For 10 crystals of four elements, the following table gives the mean nearest-neighbour distance and density. These values come from calculations with PET-MAD-S 1.6, carried out in UPET. The column for mean atomic mass stands apart from the rest, because it is determined by the formula rather than obtained from the calculations.

| crystal | mean nearest-neighbour distance (Å) | mean atomic mass (u) | density (g/cm³) |
|---|---|---|---|
| Li2Bi2Se3S (Imm2) | 2.809 | 88 | 6.113 |
| BaCaTi2O6 (I-42m) | 2.099 | 37 | 5.091 |
| ZnCd2Br4F2 (Pmmm) | 2.332 | 72 | 4.171 |
| TaMoCN (P3m1) | 2.183 | 76 | 11.532 |
| Hf2TiMoSi4 (Pmmm) | 2.590 | 77 | 8.029 |
| RbYCdN2 (P222) | 2.490 | 63 | 4.240 |
| Al6GaAs6P (Imm2) | 2.442 | 51 | 3.745 |
| Al2GaSb2As (P3m1) | 2.564 | 74 | 4.523 |
| Ba2H3NO6 (P-62m) | 1.364 | 32 | 4.064 |
| Sr2NbAlO6 (Fm-3m) | 2.088 | 39 | 5.495 |

If we order the crystals by mean atomic mass, we see that those with a higher mean atomic mass mostly also have a larger mean nearest-neighbour distance, though not in every case. A counterexample is provided by TaMoCN, whose mean atomic mass of 76 u is higher than the 63 u of RbYCdN2, while its mean nearest-neighbour distance (2.183 Å) is nevertheless smaller than the 2.490 Å of RbYCdN2. Of all the crystals in the table, Li2Bi2Se3S has the largest mean nearest-neighbour distance, at 2.809 Å, whereas Ba2H3NO6 has the smallest mean nearest-neighbour distance, at 1.364 Å.